For 13 crystals that contain selenium, we calculated the longitudinal speed of sound and refractive index with PBEsol as implemented in the unnamed code.

| crystal | structure | longitudinal speed of sound (km/s) | long-wavelength refractive index |
|---|---|---|---|
| In2SeS | Pmn2_1 | 3.166 | 3.49 |
| GaPSe2S2 | C2 | 3.378 | 2.62 |
| MgSe | rock salt | 5.407 | 2.59 |
| Mg6Se5S | P-62m | 5.359 | 2.56 |
| Zn8Se3S5 | P3m1 | 4.967 | 2.56 |
| Zn4SeS3 | P3m1 | 5.108 | 2.52 |
| LiAlCd2Se4 | I-42m | 3.740 | 2.48 |
| LiAl2AgSe4 | I-4 | 4.112 | 2.48 |
| Li2ZnSiSe2S2 | C2 | 4.592 | 2.31 |
| Mg4CdSe4S | Imm2 | 4.438 | 2.25 |
| CuSeCN | P6_3mc | 4.322 | 2.24 |
| Ca3MgSe4 | Imm2 | 4.189 | 2.18 |
| Ca5MgSe6 | Cm | 3.846 | 2.03 |

No consistent trend connects the longitudinal speed of sound with the refractive index in this table. The highest refractive index in the table belongs to In2SeS, at 3.49, and the lowest refractive index to Ca5MgSe6, at 2.03.